# A worked example: maximum atomic spin moment, gap between filled and empty levels and outward shift of the neighbours in point defects in crystals that contain oxygen

Here we look at 13 point defects in crystals that contain oxygen. For each one, the maximum atomic spin moment, gap between filled and empty levels and outward shift of the neighbours were computed with PBE, using VASP, and the results are collected in the table.

```
crystal,crystal structure,defect,max. spin moment of an atom (μB),gap between filled and empty levels (eV),mean outward shift of neighbours (Å)
SiO2,P6_322,"Si vacancy, cell of 35 atoms",0.8,0.16,0.0
CuScO2,P6_3/mmc,"Cu-on-Sc antisite, cell of 32 atoms",0.7,0.10,0.0
GeSnO4,Pnc2,"Sn vacancy, cell of 23 atoms",0.5,0.00,0.0
Li6ZnO4,P4_2/nmc,"Zn-on-Li antisite (site 2 of 2), cell of 44 atoms",0.1,0.00,0.1
ZrV2H2O6,–,"H vacancy, sheet, cell of 32 atoms",0.9,1.04,0.1
LiTaO3,R3c,"Li-on-Ta antisite, cell of 40 atoms",0.7,0.00,0.1
MgZnGeO4,I2_12_12_1,"Mg vacancy, cell of 27 atoms",0.3,0.00,0.1
AlGaIn2O6,R3,"In vacancy (site 2 of 2), cell of 39 atoms",0.4,0.00,0.1
MgZnO2,R-3m,"Mg vacancy, cell of 27 atoms",0.2,0.00,0.2
Ga2CdO4,spinel,"Cd-on-Ga antisite, cell of 28 atoms",0.1,0.00,0.2
CdSnO3,C2/m,"Sn vacancy, cell of 29 atoms",0.7,0.00,0.2
MgGa4CdO8,F-43m,"Ga vacancy, cell of 27 atoms",0.4,0.00,0.2
MgH2SeO5,C2/c,"Mg-on-Se antisite, cell of 36 atoms",0.7,0.52,0.3
```

Sort the rows by gap between filled and empty levels and the maximum atomic spin moment mostly climbs along with it, so a larger gap between filled and empty levels usually means a larger maximum atomic spin moment. The Mg-on-Se antisite in MgH2SeO5 and the Si vacancy in SiO2 run against this tendency. The Mg-on-Se antisite in MgH2SeO5 has the larger gap between filled and empty levels of the two (0.52 eV and 0.16 eV), while its maximum atomic spin moment is smaller (0.7 μB and 0.8 μB). Group the crystals by whether they contain zinc. The 3 that do have a mean maximum atomic spin moment of 0.2 μB, the others one of 0.6 μB.